Density and elastic constant C13 in crystals that contain germanium, computed values

The table lists density and elastic constant C13 for 11 crystals that contain germanium, all calculated at the PBEsol level with the unnamed plane-wave code.

| crystal | structure | density (g/cm³) | C13 (GPa) |
|---|---|---|---|
| W6Si2Ge | P-62m | 15.45 | 240.94 |
| W5Ge3 | P6_3/mcm | 15.63 | 157.18 |
| GaRh3Ge2 | P6/mmm | 8.88 | 111.20 |
| Co3Ge2 | P-6m2 | 8.58 | 103.15 |
| ZrPtGe2 | P4/nmm | 10.56 | 94.34 |
| SiGe | NiAs type | 4.76 | 81.22 |
| MgGeN2 | P3m1 | 4.33 | 66.77 |
| CdAg2GeSe4 | I-42m | 5.79 | 50.48 |
| MgBeGe2As4 | I-4 | 4.51 | 49.04 |
| Ga4GeSb2Te | I-42m | 5.47 | 36.72 |
| CdGeSe2 | P4/mmm | 6.51 | 28.67 |

- In general, elastic constant C13 and density go up together here, with a few departures.
- MgGeN2 and CdGeSe2 go against this: MgGeN2 has the higher elastic constant C13 (66.77 GPa against 28.67 GPa), yet its density is lower, 4.33 g/cm³ against 6.51 g/cm³.
- Here too the tendency breaks down. With 81.22 GPa, SiGe has a higher elastic constant C13 than CdAg2GeSe4 (50.48 GPa). Its density of 4.76 g/cm³ is nonetheless lower than the 5.79 g/cm³ found for CdAg2GeSe4.
- The elastic constant C13 ranges from 28.67 GPa for CdGeSe2 to 240.94 GPa for W6Si2Ge.

Not all of these crystals are known to be makeable. The calculations do not tell, and some exist only on paper.